This table lists 10 point defects in crystals that contain hafnium together with their change in volume per atom and distance to the site's neighbours, each computed with PET-MAD-S 1.6 as implemented in UPET 0.3.1.

```
crystal     crystal structure                      defect  change in volume (%)  mean distance to neighbours (Å)
ZrHf6C7                  R-3m                    16.7% Sc                  0.39                            2.366
Zr4HfC2N3                 R3m   B-doped, cell of 30 atoms                  0.86                            2.360
HfN                 rock salt                       25% W                 −3.77                            2.249
Hf3TiC4                  Pmmm  Mo-doped, cell of 32 atoms                 −0.44                            2.243
Hf2CN                    R-3m                       25% P                  5.20                            2.428
Hf2HC                    R-3m   N-doped, cell of 28 atoms                 −0.55                            2.249
HfSi2                    Cmcm                       5% Ge                  0.46                            2.713
ZrHf2TiN4                Cmmm                     12.5% O                  0.27                            2.312
ZrHf3N4                  Imm2                    8.33% Pb                  2.83                            2.465
SrHfTiPbO6               Pmm2  Ni-doped, cell of 40 atoms                 −3.40                            1.931
```

In broad terms, the distance to the site's neighbours tends to be larger where the change in volume per atom is larger. One exception is Hf2CN with 25% P relative to HfSi2 with 5% Ge. The change in volume per atom is 5.20 % for Hf2CN with 25% P and 0.46 % for HfSi2 with 5% Ge, but the distance to the site's neighbours of Hf2CN with 25% P, 2.428 Å, is smaller than the 2.713 Å of HfSi2 with 5% Ge. Of the crystals considered, Hf2CN with 25% P has the largest change in volume per atom, at 5.20 %, whereas HfN with 25% W has the smallest, at −3.77 %.